# Calculated density, transverse speed of sound and formation energy of crystals of space group R-3m that contain copper

Below are 14 crystals of space group R-3m that contain copper with their density, transverse speed of sound and formation energy, as calculated using the unnamed code with PBEsol. Unlike the other columns, the mean atomic mass is taken from the formula rather than calculated.

```json
[
  {"crystal": "LiCuO2", "mean atomic mass (u)": 25.62, "density (g/cm³)": 5.0, "transverse speed of sound (km/s)": 3.768, "formation energy (eV/atom)": -1.08},
  {"crystal": "Ta2Al3Cu", "mean atomic mass (u)": 84.40, "density (g/cm³)": 9.5, "transverse speed of sound (km/s)": 3.674, "formation energy (eV/atom)": -0.36},
  {"crystal": "AlGaCu2O4", "mean atomic mass (u)": 35.97, "density (g/cm³)": 5.7, "transverse speed of sound (km/s)": 3.534, "formation energy (eV/atom)": -1.74},
  {"crystal": "CuScO2", "mean atomic mass (u)": 35.12, "density (g/cm³)": 4.7, "transverse speed of sound (km/s)": 3.183, "formation energy (eV/atom)": -2.41},
  {"crystal": "GaCuO2", "mean atomic mass (u)": 41.32, "density (g/cm³)": 6.3, "transverse speed of sound (km/s)": 3.150, "formation energy (eV/atom)": -1.38},
  {"crystal": "AlCu", "mean atomic mass (u)": 45.26, "density (g/cm³)": 5.7, "transverse speed of sound (km/s)": 2.838, "formation energy (eV/atom)": -0.12},
  {"crystal": "CuPdO2", "mean atomic mass (u)": 50.49, "density (g/cm³)": 7.7, "transverse speed of sound (km/s)": 2.483, "formation energy (eV/atom)": -0.47},
  {"crystal": "InCuO2", "mean atomic mass (u)": 52.59, "density (g/cm³)": 6.4, "transverse speed of sound (km/s)": 2.406, "formation energy (eV/atom)": -1.16},
  {"crystal": "Ti3Co4Cu", "mean atomic mass (u)": 55.36, "density (g/cm³)": 7.7, "transverse speed of sound (km/s)": 2.237, "formation energy (eV/atom)": -0.36},
  {"crystal": "Cu4GeTe5", "mean atomic mass (u)": 96.48, "density (g/cm³)": 7.8, "transverse speed of sound (km/s)": 1.979, "formation energy (eV/atom)": 0.01},
  {"crystal": "InCu2N", "mean atomic mass (u)": 63.98, "density (g/cm³)": 8.0, "transverse speed of sound (km/s)": 1.866, "formation energy (eV/atom)": 0.50},
  {"crystal": "CuAgSn", "mean atomic mass (u)": 96.71, "density (g/cm³)": 8.5, "transverse speed of sound (km/s)": 1.696, "formation energy (eV/atom)": 0.06},
  {"crystal": "Ba2CuO2F", "mean atomic mass (u)": 64.87, "density (g/cm³)": 5.1, "transverse speed of sound (km/s)": 1.620, "formation energy (eV/atom)": -2.40},
  {"crystal": "CuBiO2", "mean atomic mass (u)": 76.13, "density (g/cm³)": 7.4, "transverse speed of sound (km/s)": 1.605, "formation energy (eV/atom)": -0.84}
]
```

Transverse speed of sound and mean atomic mass tend to move in opposite directions here, with some exceptions. Compare Ta2Al3Cu with CuPdO2. The transverse speed of sound of Ta2Al3Cu is higher (3.674 km/s against 2.483 km/s), yet its mean atomic mass (84.40 u) is higher than that of CuPdO2 (50.49 u).